# A table of Debye temperature, volume per atom and bulk modulus for crystals of space group Cmmm

Here we look at 14 crystals of space group Cmmm. For each one, the Debye temperature, volume per atom and bulk modulus were calculated with MACE-MPA-0, using MACE 0.3.16.

| crystal | elastic Debye temperature (K) | volume per atom (Å³) | bulk modulus (GPa) |
|---|---|---|---|
| SnPb5Se2S4 | 189.94 | 27.888 | 47.87 |
| TiTaAl2 | 400.08 | 16.325 | 157.03 |
| TaW7 | 355.74 | 16.293 | 352.02 |
| NbAl6W | 543.24 | 14.865 | 158.51 |
| SrCaZr2O6 | 579.85 | 14.059 | 148.52 |
| GdCo3Ni2 | 367.51 | 13.861 | 156.16 |
| YCo4Ni | 398.78 | 13.861 | 148.30 |
| Fe4Co3Pt | 403.62 | 12.336 | 209.34 |
| HfTaNb2C4 | 640.27 | 11.588 | 331.78 |
| IrRuO4 | 459.04 | 11.020 | 254.27 |
| Ni5Si3 | 477.59 | 10.987 | 183.36 |
| ZrSiO4 | 745.02 | 10.550 | 226.77 |
| ScAlGa2N4 | 676.25 | 9.924 | 198.08 |
| TiSiGe2O8 | 812.73 | 9.458 | 219.28 |

The highest Debye temperature in this table is that of TiSiGe2O8, 812.73 K, while the lowest is that of SnPb5Se2S4, 189.94 K. There is a tendency here: the larger the volume per atom, the lower the Debye temperature. It does not hold for every pair.

Not every pair follows this. The Debye temperature of NbAl6W (543.24 K) is higher than that of Fe4Co3Pt (403.62 K), even though NbAl6W has a larger volume per atom, 14.865 Å³ against 12.336 Å³. The 3 crystals that contain silicon have a mean Debye temperature of 678.45 K, while the rest have a mean of 455.85 K.